## Crystals of four elements: elastic constant C12 and Debye temperature

The table lists elastic constant C12 and Debye temperature for 15 crystals of four elements. All values were calculated at the GFN1-xTB level with tblite 0.8.0.

```
crystal,structure,C12 (GPa),elastic Debye temperature (K)
In4BiAsP2,R3m,44.0,182.7
Al3GaAs3P,R3m,44.6,337.8
Ga3InAsP3,P3m1,47.6,327.1
GaIn4AsP4,R3m,48.1,257.0
Al5InAsP5,R3,49.0,387.5
Al4In3As3P4,R3m,49.4,270.9
Ga6SbAs2P3,P3m1,50.3,291.8
Al3In2AsP4,R3m,50.5,317.5
AlIn3P3N,P3m1,53.7,275.4
Al4SbAsP2,I-4,57.1,358.6
Al4As2PN,I-4,58.1,404.5
MgGa4CdO8,R3m,76.0,359.3
Ga6BiPO14,R3m,78.6,354.9
MgZnGa4O8,F-43m,83.0,400.2
Si4GePbN8,F-43m,113.9,724.5
```

Si4GePbN8 has the highest elastic constant C12 here (113.9 GPa). In4BiAsP2 has the lowest (44.0 GPa). Where the elastic constant C12 is higher, the Debye temperature is usually higher too. Al4In3As3P4 breaks the pattern when set beside Al3GaAs3P. Its elastic constant C12 is higher (49.4 GPa against 44.6 GPa). Its Debye temperature, however, is lower (270.9 K against 337.8 K). 12 crystals in the table contain phosphorus. Their mean elastic constant C12 is 52.6 GPa, compared with 91.0 GPa for the remaining ones.